## Computed minimum direct gap, electron affinity and ionisation energy for films with (001) faces

This table holds minimum direct gap, electron affinity and ionisation energy for 8 films with (001) faces, all calculated in VASP 6.6.1 at the PBE+D3(BJ) level. Structures were relaxed beforehand with PBEsol.

\begin{tabular}{lrrrrr}
\hline
crystal & crystal structure & film & minimum direct gap (eV) & electron affinity (eV) & ionisation energy (eV) \\
\hline
KCl(001) & rock salt & 6.2 Å & 5.0 & 1.2 & 6.23 \\
BeO(001) & P4\_2/mnm & 12.1 Å & 5.5 & 1.5 & 6.98 \\
Ba2PbO4(001) & I4/mmm & 13.3 Å & 1.7 & 2.4 & 3.99 \\
SrMgO2(001) & Pnma & 5.4 Å & 3.0 & 2.8 & 5.45 \\
Na3AlP2(001) & Ibam & 6.7 Å & 1.0 & 3.0 & 4.00 \\
Ge(001) & diamond & 5.7 Å, H-capped & 1.8 & 3.3 & 5.11 \\
KAgSiO3(001) & C2/c & 10.0 Å & 2.4 & 1.7 & 3.90 \\
SiGeO4(001) & C2 & 6.3 Å & 2.9 & 5.2 & 8.07 \\
\hline
\end{tabular}

A larger minimum direct gap generally goes with a higher ionisation energy, though not in every case. The tendency does not hold for KCl(001) and SiGeO4(001). Despite a larger minimum direct gap (5.0 eV against 2.9 eV), KCl(001) has a lower ionisation energy, 6.23 eV against 8.07 eV.

The same break in the trend shows for KAgSiO3(001) and Na3AlP2(001). The minimum direct gap of KAgSiO3(001) is larger, 2.4 eV against 1.0 eV, while its ionisation energy (3.90 eV) is lower than that of Na3AlP2(001) (4.00 eV). Ionisation energy is highest for SiGeO4(001), at 8.07 eV, and lowest for KAgSiO3(001), at 3.90 eV.